## Overview of substitution energy and density of states near the Fermi level in point defects in crystals that contain ruthenium

Below are the substitution energy and density of states near the Fermi level of 13 point defects in crystals that contain ruthenium. Every value was computed with PBE using CP2K.

```json
[
  {"crystal": "Ru", "crystal structure": "fcc", "defect": "Co-doped, cell of 27 atoms", "substitution energy (eV)": 0.3, "DOS within 0.4 eV of the Fermi level (states/eV per atom)": 1.1},
  {"crystal": "Ta3Ru5B2", "crystal structure": "P4/mbm", "defect": "Ti-doped, cell of 40 atoms", "substitution energy (eV)": -0.9, "DOS within 0.4 eV of the Fermi level (states/eV per atom)": 0.2},
  {"crystal": "RuSi", "crystal structure": "CsCl type", "defect": "Sn-doped, cell of 32 atoms", "substitution energy (eV)": 2.6, "DOS within 0.4 eV of the Fermi level (states/eV per atom)": 0.2},
  {"crystal": "RuO2", "crystal structure": "P4_2/mnm", "defect": "W-doped, cell of 24 atoms", "substitution energy (eV)": -3.4, "DOS within 0.4 eV of the Fermi level (states/eV per atom)": 0.6},
  {"crystal": "CoNiRuGe6", "crystal structure": "P3m1", "defect": "In-doped, cell of 36 atoms", "substitution energy (eV)": -0.2, "DOS within 0.4 eV of the Fermi level (states/eV per atom)": 0.4},
  {"crystal": "Al4CuRu", "crystal structure": "P4/nmm", "defect": "Mn-doped, cell of 24 atoms", "substitution energy (eV)": 1.4, "DOS within 0.4 eV of the Fermi level (states/eV per atom)": 0.5},
  {"crystal": "LuRu2Si2", "crystal structure": "I4/mmm", "defect": "Ge-doped, cell of 25 atoms", "substitution energy (eV)": 0.8, "DOS within 0.4 eV of the Fermi level (states/eV per atom)": 0.5},
  {"crystal": "PdRuSi4", "crystal structure": "R-3m", "defect": "Ge-doped, cell of 24 atoms", "substitution energy (eV)": 0.4, "DOS within 0.4 eV of the Fermi level (states/eV per atom)": 0.4},
  {"crystal": "Zr4Pt3RuSi4", "crystal structure": "Pm", "defect": "As-doped, cell of 24 atoms", "substitution energy (eV)": 0.3, "DOS within 0.4 eV of the Fermi level (states/eV per atom)": 0.5},
  {"crystal": "Al2NiRu", "crystal structure": "P4/mmm", "defect": "Ir-doped, cell of 32 atoms", "substitution energy (eV)": -0.6, "DOS within 0.4 eV of the Fermi level (states/eV per atom)": 0.3},
  {"crystal": "Al3Ru2", "crystal structure": "I4/mmm", "defect": "Ga-doped, cell of 25 atoms", "substitution energy (eV)": 0.7, "DOS within 0.4 eV of the Fermi level (states/eV per atom)": 0.3},
  {"crystal": "LaRu2Si2", "crystal structure": "I4/mmm", "defect": "Pt-doped, cell of 25 atoms", "substitution energy (eV)": -0.8, "DOS within 0.4 eV of the Fermi level (states/eV per atom)": 0.5},
  {"crystal": "Hf3Ru2", "crystal structure": "P6_3/m", "defect": "Fe-doped, cell of 30 atoms", "substitution energy (eV)": -0.1, "DOS within 0.4 eV of the Fermi level (states/eV per atom)": 0.8}
]
```

Set against each other, the density of states near the Fermi level and the substitution energy of these crystals show no clear connection. The substitution energy ranges from -3.4 eV for W-doped RuO2 up to 2.6 eV for Sn-doped RuSi. For the defect energies, the defects are neutral and the pure elements serve as the source and sink of atoms.